**Crystals of three elements: calculated density and minimum optical phonon frequency**

We calculate the density and minimum optical phonon frequency of 8 crystals of three elements with MACE-MPA-0, using MACE, and collect the results in the table below.

```
crystal    structure  density (g/cm³)  min. optical phonon at Γ (cm⁻¹)
TaVB2          P-6m2             7.91                           156.54
MgAs2O6         C2/m             3.85                            93.09
Mn2Co3Pt3      P-4m2            13.41                            88.02
BaCa2Bi2      Cmc2_1             5.51                            42.71
Mg2CdPb         Pmm2             6.28                            42.31
ErTaO4         I-4m2             7.70                            37.20
In2BiSb          R3m             6.18                            32.44
Pd6SiGe2         P-6             9.85                            29.27
```

The minimum optical phonon frequency ranges from 29.27 cm⁻¹ for Pd6SiGe2 up to 156.54 cm⁻¹ for TaVB2. Knowing the minimum optical phonon frequency of a crystal here tells you little about its density.